Calculated volume per atom, density of states near the Fermi level and band gap of crystals of space group R3m that contain tellurium

The volume per atom, density of states near the Fermi level and band gap in this table were calculated for 6 crystals of space group R3m that contain tellurium with LDA. The calculations were run in VASP 6.6.1. Calculated with LDA, a band gap usually comes out below the measured value. The calculations say nothing about whether all of these crystals can be made. A number of them are known only in theory.

| crystal | volume per atom (Å³) | DOS within 0.2 eV of the Fermi level (states/eV per atom) | band gap (eV) |
|---|---|---|---|
| NiPtTe2 | 20.388 | 0.50 | 0.0 |
| PdPtTe2 | 21.876 | 0.48 | 0.0 |
| GaAgTeO | 17.811 | 0.30 | 0.0 |
| GePbTeC | 20.783 | 0.24 | 0.0 |
| Hg2TeS | 29.094 | 0.08 | 0.0 |
| ZnHgTeS | 25.801 | 0.07 | 0.0 |

The volume per atom ranges from 17.811 Å³ for GaAgTeO to 29.094 Å³ for Hg2TeS. As a rule, though with some exceptions, the crystals with the larger volumes per atom have the lower densities of states near the Fermi level. Not every pair follows the pattern. For NiPtTe2 and GaAgTeO, the volumes per atom are 20.388 Å³ and 17.811 Å³, so NiPtTe2 has the larger volume per atom, yet the densities of states near the Fermi level are 0.50 states/eV per atom and 0.30 states/eV per atom, and the density of states near the Fermi level of NiPtTe2 is the higher one. With volumes per atom of 20.388 Å³ and 20.783 Å³, NiPtTe2 and GePbTeC are almost alike in this respect, yet their densities of states near the Fermi level of 0.50 states/eV per atom and 0.24 states/eV per atom are clearly apart.